## Mean nearest-neighbour distance and Fermi velocity for a set of crystals of space group P-6m2

This table gives calculated mean nearest-neighbour distance and Fermi velocity for 11 crystals of space group P-6m2. The method is PBE, and the calculations were done in CP2K. The mean atomic mass is not a calculated result. It follows from the chemical formula.

| crystal | mean atomic mass (u) | mean nearest-neighbour distance (Å) | mean Fermi velocity (×10⁵ m/s) |
|---|---|---|---|
| TiCrN2 | 32 | 1.96 | 2.20 |
| TaVB2 | 63 | 2.16 | 4.09 |
| WMoC2 | 76 | 2.20 | 5.36 |
| Ti2IN | 59 | 2.41 | 2.21 |
| TaVSi2 | 72 | 2.45 | 2.97 |
| Nb2SeS | 74 | 2.56 | 4.50 |
| Mn2SbAs | 77 | 2.66 | 4.12 |
| TaPbSe2 | 137 | 2.73 | 4.94 |
| Au2PdSn | 155 | 2.77 | 6.72 |
| SrAlGe | 62 | 2.83 | 6.15 |
| SrPtSb | 135 | 2.93 | 5.98 |

There is a broad trend in the table. A larger mean nearest-neighbour distance tends to go with a higher Fermi velocity, though not in every case. Mn2SbAs and WMoC2 go against this. Although Mn2SbAs has the larger mean nearest-neighbour distance of the two (2.66 Å and 2.20 Å), its Fermi velocity of 4.12 ×10⁵ m/s is lower than the 5.36 ×10⁵ m/s of WMoC2. The mean nearest-neighbour distance is largest for SrPtSb, at 2.93 Å, and smallest for TiCrN2, at 1.96 Å.